We ran r2SCAN calculations in VASP for 13 point defects in crystals that contain phosphorus. The table gives the resulting maximum shift of a host atom and outward shift of the neighbours for each of them.

| crystal | crystal structure | defect | max. shift of a host atom (Å) | mean outward shift of neighbours (Å) |
|---|---|---|---|---|
| GaBP2 | P3m1 | Ga vacancy (site 2 of 2), cell of 31 atoms | 0.24 | -0.230 |
| In2AsP | P3m1 | P vacancy, cell of 35 atoms | 0.69 | -0.221 |
| Al3SbPN | Cm | P vacancy, cell of 35 atoms | 0.42 | -0.204 |
| YPO4 | I4_1/amd | P vacancy, cell of 35 atoms | 0.34 | -0.160 |
| TaWMoP3 | P3m1 | W-on-Ta antisite, cell of 24 atoms | 0.03 | -0.028 |
| ZrRuP | P-62m | Ru-on-P antisite (next to 6 Ru and 3 Zr), cell of 27 atoms | 0.16 | 0.039 |
| Ga5BP6 | P3m1 | Ga-on-P antisite (site 3 of 6), cell of 36 atoms | 0.08 | 0.049 |
| GaIn5P6 | P3m1 | Ga-on-P antisite (site 1 of 6), cell of 36 atoms | 0.13 | 0.052 |
| Al4SbAs2P | Pmm2 | P-on-Al antisite (next to 2 As, 1 P and 1 Sb), cell of 32 atoms | 0.13 | 0.059 |
| SrCuP | P6_3/mmc | Cu vacancy, cell of 23 atoms | 0.09 | 0.067 |
| B2PN | R3m | B vacancy (next to 3 N and 1 P), cell of 27 atoms | 0.40 | 0.238 |
| AlBP2 | P3m1 | P vacancy (site 5 of 6), cell of 47 atoms | 0.31 | 0.307 |
| B3AsP2 | Pmm2 | As-on-B antisite (site 3 of 4), cell of 24 atoms | 0.39 | 0.315 |

The maximum shift of a host atom does not follow the outward shift of the neighbours in any obvious way here.